# Table of mean nearest-neighbour distances, crystals that contain silver

Calculated values of mean nearest-neighbour distances follow for 12 crystals that contain silver. Method: PBEsol. Program: VASP. Unlike the other columns, mean atomic mass is not a calculated value. It is set by the formula.

\begin{tabular}{lrrr}
\hline
crystal & structure & mean nearest-neighbour distance (Å) & mean atomic mass (u) \\
\hline
LuMgAgB6 & Amm2 & 2.02 & 41.3 \\
AgSbF4 & Pmn2\_1 & 2.21 & 50.9 \\
Ba2YAg3O6 & P4/mmm & 2.21 & 65.3 \\
CeAg2P2 & P4/nmm & 2.58 & 83.6 \\
CuAgHgSiTe4 & I-4 & 2.60 & 113.8 \\
In4Ni3Cu2Ag2Pd5 & Cm & 2.66 & 94.4 \\
TlAgSe2 & R-3m & 2.78 & 117.5 \\
CaAgAs & P-62m & 2.80 & 74.3 \\
AgAuSn2 & Pnnm & 2.81 & 135.6 \\
MnAg3 & Cmmm & 2.83 & 94.6 \\
Ag3Au3Sn2 & Pm & 2.87 & 144.0 \\
InAg2Au2 & P3m1 & 2.88 & 144.9 \\
\hline
\end{tabular}

The trend is positive. Crystals whose mean nearest-neighbour distance is larger usually show a higher mean atomic mass. An exception: CaAgAs has a larger mean nearest-neighbour distance than CuAgHgSiTe4 (2.80 Å, 2.60 Å), but a lower mean atomic mass (74.3 u, 113.8 u).

The mean nearest-neighbour distance ranges from 2.02 Å for LuMgAgB6 to 2.88 Å for InAg2Au2. CaAgAs and AgAuSn2 have nearly the same mean nearest-neighbour distance (2.80 Å and 2.81 Å). Their mean atomic mass differs clearly: 74.3 u against 135.6 u.